# Crystals of three elements: effective electron mass and band gap

What follows are calculated effective electron mass and band gap for 9 crystals of three elements. I did the calculations in VASP at the mBJ level. The atomic positions and cells were taken from a prior PBE relaxation. I added the mean atomic mass for comparison, but it comes straight from the formula rather than from the calculations.

```
crystal	structure	electron mass (mₑ)	mean atomic mass (u)	band gap (eV)
LiPF6	R-3	1.6	19.0	11.119
Na2SeO4	Fddd	0.9	27.0	6.500
MgSiO3	C2/m	0.4	20.1	6.150
Mg2ZnO3	P-3m1	0.4	27.0	4.803
Si3Ge3N8	P-6	0.4	29.6	4.148
Hg2B2O5	P-1	0.9	55.9	4.012
HfPbO3	cubic perovskite	0.3	86.7	3.508
CaCrO4	I4_1/amd	2.3	26.0	2.931
Sr2Ta2O7	Fd-3m	0.8	59.0	2.360
```

Of all the crystals here, LiPF6 has the largest band gap, 11.119 eV, and Sr2Ta2O7 the smallest band gap, 2.360 eV. Where the mean atomic mass is higher, the band gap is mostly smaller. An exception I noticed is Si3Ge3N8: its mean atomic mass of 29.6 u is above the 26.0 u of CaCrO4, but its band gap, 4.148 eV, is larger than the 2.931 eV I get for CaCrO4.